**A survey of elastic constant C12, Poisson's ratio and lattice parameter a in crystals of space group Pa-3 that contain oxygen**

The following table gathers calculated values of the elastic constant C12, Poisson's ratio and lattice parameter a for 7 crystals of space group Pa-3 that contain oxygen. All of them come from PBEsol calculations carried out in VASP.

```
crystal,C12 (GPa),Poisson's ratio,a (Å)
SiO2,166.3,0.2200,4.455
GeO2,156.4,0.2508,4.712
SnO2,145.5,0.2865,5.117
IrO2,244.5,0.2997,4.876
HfO2,176.5,0.3169,5.126
TiO2,175.5,0.3193,4.849
PbO2,118.2,0.3259,5.379
```

The lattice parameter a and the Poisson's ratio broadly go together: where the lattice parameter a is larger, the Poisson's ratio is usually higher as well. A counterexample is provided by SnO2 and TiO2. With a lattice parameter a of 5.117 Å, SnO2 lies above TiO2 at 4.849 Å, but its Poisson's ratio, at 0.2865, is lower than the 0.3193 found for TiO2. The Poisson's ratio spans a range from 0.2200 for SiO2 to 0.3259 for PbO2.